### The mean nearest-neighbour distance and surface energy of films that contain oxygen

For 12 films that contain oxygen, the mean nearest-neighbour distance and surface energy were calculated with PET-MAD-S 1.6, using UPET. The table collects the results.

\begin{tabular}{lrrrr}
\hline
crystal & crystal structure & film & mean nearest-neighbour distance (Å) & surface energy (J/m²) \\
\hline
Sr2CuO3(001) & Immm & 18.8 Å & 2.1339 & 0.64 \\
Sr2PdO3(100) & Immm & 7.2 Å & 2.1264 & 1.37 \\
Ca2SnO4(010) & Pbam & 9.7 Å & 2.1218 & 1.46 \\
Cd2SnO4(010) & Pbam & 14.9 Å & 2.1093 & 1.10 \\
AlInO3(11-20) & R3c & 10.4 Å & 1.9058 & 1.53 \\
MgZn3O4(010) & Cm & 6.5 Å & 1.8990 & 1.25 \\
ScTaO4(001) & P2/c & 5.1 Å & 1.8973 & 1.38 \\
InCuO2(11-20) & P6\_3/mmc & 8.4 Å & 1.8965 & 1.06 \\
CoPtO2(11-20) & R-3m & 4.2 Å & 1.8767 & 2.19 \\
HfTiO4(110) & I4\_1/amd & 4.8 Å & 1.8735 & 1.19 \\
AlInCu2O4(11-20) & P-3m1 & 6.2 Å & 1.8485 & 0.89 \\
SiO2(110) & C222\_1 & 13.1 Å & 1.5901 & 1.83 \\
\hline
\end{tabular}

The mean nearest-neighbour distance does not follow the surface energy in any clear way within this set. For the surface energy, the mean is 0.86 J/m² over the 3 crystals that contain copper and 1.48 J/m² over all others.